Calculated values, PBE in VASP: maximum atomic spin moment, volume per atom and formation energy for 14 crystals that contain rubidium, one row per crystal. Mean atomic masses follow from the formulas alone. PBE usually gives volumes slightly larger than measured, so these densities are likely a bit too low.

```json
[
  {"crystal": "RbCaCo4P4", "structure": "P4/mmm", "mean atomic mass (u)": 48.52, "max. spin moment of an atom (μB)": 0.1, "volume per atom (Å³)": 17.11, "formation energy (eV/atom)": -0.71},
  {"crystal": "RbFeTe2", "structure": "C2/c", "mean atomic mass (u)": 99.13, "max. spin moment of an atom (μB)": 2.9, "volume per atom (Å³)": 36.27, "formation energy (eV/atom)": -0.49},
  {"crystal": "RbScFeN2", "structure": "P-4m2", "mean atomic mass (u)": 42.86, "max. spin moment of an atom (μB)": 2.2, "volume per atom (Å³)": 19.42, "formation energy (eV/atom)": -0.48},
  {"crystal": "Rb7VAs4", "structure": "Pmn2_1", "mean atomic mass (u)": 79.08, "max. spin moment of an atom (μB)": 0.0, "volume per atom (Å³)": 37.26, "formation energy (eV/atom)": -0.36},
  {"crystal": "RbKMnAs2", "structure": "Cmcm", "mean atomic mass (u)": 65.87, "max. spin moment of an atom (μB)": 3.2, "volume per atom (Å³)": 30.68, "formation energy (eV/atom)": -0.32},
  {"crystal": "RbK5NiBi5", "structure": "Pmmn", "mean atomic mass (u)": 115.38, "max. spin moment of an atom (μB)": 0.0, "volume per atom (Å³)": 42.15, "formation energy (eV/atom)": -0.28},
  {"crystal": "Rb6FeSb3", "structure": "P2_1/m", "mean atomic mass (u)": 93.39, "max. spin moment of an atom (μB)": 2.8, "volume per atom (Å³)": 41.33, "formation energy (eV/atom)": -0.25},
  {"crystal": "RbVCuN2", "structure": "P-4m2", "mean atomic mass (u)": 45.59, "max. spin moment of an atom (μB)": 1.0, "volume per atom (Å³)": 16.51, "formation energy (eV/atom)": -0.24},
  {"crystal": "Rb5FeP2", "structure": "P6_3/mmc", "mean atomic mass (u)": 68.14, "max. spin moment of an atom (μB)": 2.8, "volume per atom (Å³)": 37.63, "formation energy (eV/atom)": -0.09},
  {"crystal": "Rb5MnGe8", "structure": "R-3m", "mean atomic mass (u)": 75.95, "max. spin moment of an atom (μB)": 3.6, "volume per atom (Å³)": 33.63, "formation energy (eV/atom)": -0.09},
  {"crystal": "RbMnSn4", "structure": "Pnma", "mean atomic mass (u)": 102.54, "max. spin moment of an atom (μB)": 3.1, "volume per atom (Å³)": 32.74, "formation energy (eV/atom)": 0.02},
  {"crystal": "Rb3CoSi4", "structure": "Pmmn", "mean atomic mass (u)": 53.46, "max. spin moment of an atom (μB)": 1.0, "volume per atom (Å³)": 31.31, "formation energy (eV/atom)": 0.06},
  {"crystal": "RbKVSb", "structure": "Pbcm", "mean atomic mass (u)": 74.32, "max. spin moment of an atom (μB)": 2.7, "volume per atom (Å³)": 38.53, "formation energy (eV/atom)": 0.13},
  {"crystal": "Rb2V2Zn5Sb2", "structure": "Cmcm", "mean atomic mass (u)": 76.66, "max. spin moment of an atom (μB)": 0.5, "volume per atom (Å³)": 27.17, "formation energy (eV/atom)": 0.19}
]
```

RbK5NiBi5 has the largest volume per atom in the table (42.15 Å³), and RbVCuN2 has the smallest volume per atom (16.51 Å³). I see a tendency for the mean atomic mass to be higher where the volume per atom is larger. Compare RbKVSb and RbMnSn4. The volume per atom of RbKVSb is larger (38.53 Å³ against 32.74 Å³), and still its mean atomic mass is lower (74.32 u against 102.54 u).